**Distance to the site's neighbours, change in volume per atom and density of states near the Fermi level for gallium-doped crystals that contain silicon**

Here are distance to the site's neighbours, change in volume per atom and density of states near the Fermi level for 13 gallium-doped crystals that contain silicon. The calculations used PBE and were carried out in the unnamed code.

```
crystal    crystal structure                                                               defect  mean distance to neighbours (Å)  change in volume (%)  DOS within 0.4 eV of the Fermi level (states/eV per atom)
MoSi3C4                   Cm                                           Ga-doped, cell of 32 atoms                             2.04                  1.03                                                       0.23
TaSi4C5                 P3m1                                           Ga-doped, cell of 70 atoms                             2.05                  0.50                                                       0.20
Co4NiSi10               R-3m                                           Ga-doped, cell of 45 atoms                             2.40                  0.57                                                       0.31
ScZnSi                 P-6m2                                           Ga-doped, cell of 36 atoms                             2.44                  0.65                                                       0.42
ZnSiAs2                  R3m                                           Ga-doped, cell of 28 atoms                             2.47                  0.57                                                       0.18
TiCoSi                 P-62m                                           Ga-doped, cell of 27 atoms                             2.54                  0.81                                                       0.73
SiGe4Sn3                P3m1                                           Ga-doped, cell of 32 atoms                             2.58                  0.41                                                       0.13
CoNi3Si4                  R3                                           Ga-doped, cell of 32 atoms                             2.61                  0.63                                                       0.34
NiPdSiGe              Pmn2_1                                           Ga-doped, cell of 32 atoms                             2.61                  0.50                                                       0.31
CrWSi2Ge2               Amm2                                           Ga-doped, cell of 36 atoms                             2.68                  0.55                                                       0.27
WMoSi2Ge2               Cmmm                                           Ga-doped, cell of 36 atoms                             2.69                 -0.03                                                       0.21
Pt8Si5Ge3                 Pm                                           Ga-doped, cell of 32 atoms                             2.71                 -0.39                                                       0.26
Ti2SiGe                 Pmmm  Ga-doped, −1.2% biaxial strain in the (100) plane, cell of 32 atoms                             2.78                  0.23                                                       0.66
```

Crystals with a larger change in volume per atom mostly have a smaller distance to the site's neighbours. Ga-doped CoNi3Si4 and Ga-doped TaSi4C5 run against this tendency. The change in volume per atom of Ga-doped CoNi3Si4 is larger, at 0.63 % against 0.50 %. Yet its distance to the site's neighbours is larger, at 2.61 Å against 2.05 Å. Ga-doped TiCoSi and Ga-doped Co4NiSi10 likewise break the pattern. The change in volume per atom is larger for Ga-doped TiCoSi (0.81 %) than for Ga-doped Co4NiSi10 (0.57 %). The distance to the site's neighbours of Ga-doped TiCoSi (2.54 Å) is still larger than that of Ga-doped Co4NiSi10 (2.40 Å). For the 6 crystals that contain germanium, the distance to the site's neighbours averages 2.67 Å. For all others it averages 2.36 Å.